Volume per atom, density and formation energy of crystals that contain gallium

To get a feel for how such data can be read, we start from a table of 12 crystals that contain gallium. Their volume per atom, density and formation energy were calculated with PBE in VASP 6.6.1. The mean atomic mass in the table is not a result of the calculations. It follows directly from the chemical formula.

```
crystal       structure  volume per atom (Å³)  density (g/cm³)  mean atomic mass (u)  formation energy (eV/atom)
ScGa3O6           P-3m1                11.037             5.27                  35.0                       −2.22
Zn3AlGaO6            Pm                11.231             5.23                  35.3                       −1.83
YSc4Ga2InN8        C222                11.838             5.57                  39.7                       −1.03
YScGa2N4             Cm                11.858             5.76                  41.2                       −0.83
Ga2HgS4           P-42m                23.598             4.71                  66.9                       −0.52
Al2Ga3In3As8       P3m1                25.867             4.84                  75.4                       −0.31
NbGaCo2          P4/mmm                13.094             8.89                  70.1                       −0.21
V3Ga              Pm-3n                13.712             6.74                  55.6                       −0.18
GaIn5Sb5P            Cm                33.560             5.29                 107.0                       −0.12
AlGa2In3Sb6        P3m1                33.290             5.16                 103.5                       −0.11
Ga5Sb2PN2            Cm                19.587             5.52                  65.1                       −0.04
GaBSb2               Cm                20.459             6.58                  81.0                        0.50
```

The volume per atom and the mean atomic mass generally go up together here: where the volume per atom is larger, the mean atomic mass is usually higher too. We should not expect the rule to hold for every pair. For Ga5Sb2PN2 and NbGaCo2, the volume per atom values are 19.587 Å³ and 13.094 Å³, so Ga5Sb2PN2 has the larger one, but the mean atomic mass values are 65.1 u and 70.1 u, and the mean atomic mass of Ga5Sb2PN2 is lower.

As a rule, volumes from PBE are slightly larger than measured values, so the densities are a little too low.